Calculations with LDA, run in GPAW 26.7.0, supplied the density of states near the Fermi level and mean nearest-neighbour distance of the 10 crystals that contain calcium collected in the table below. One column stands apart: the mean atomic mass is read off the formula, not obtained from the calculations.

| crystal | structure | mean atomic mass (u) | DOS within 0.2 eV of the Fermi level (states/eV per atom) | mean nearest-neighbour distance (Å) |
|---|---|---|---|---|
| CaSi2 | CdI2 type | 32.1 | 0.20 | 2.57 |
| CaPd2Ge2 | I4/mmm | 79.6 | 0.52 | 2.61 |
| CaTaO3 | cubic perovskite | 53.8 | 0.22 | 2.14 |
| CaBe2Ge2 | P4/nmm | 40.7 | 0.16 | 2.44 |
| Ca2CuO3 | Immm | 31.9 | 0.11 | 2.02 |
| Ca2MgPd2 | Immm | 63.5 | 0.41 | 2.77 |
| Ca2N | R-3m | 31.4 | 0.30 | 2.38 |
| CaRu2P2 | I4/mmm | 60.8 | 0.28 | 2.46 |
| Ca2AgPd2 | Immm | 80.2 | 0.33 | 2.73 |
| CaZn5 | P6/mmm | 61.2 | 0.32 | 2.61 |

In most cases, the crystals with the higher density of states near the Fermi level are also the ones with the larger mean nearest-neighbour distance. Ca2N and CaSi2 go against the tendency: Ca2N has the higher density of states near the Fermi level of the two (0.30 states/eV per atom against 0.20 states/eV per atom), while its mean nearest-neighbour distance is smaller (2.38 Å against 2.57 Å).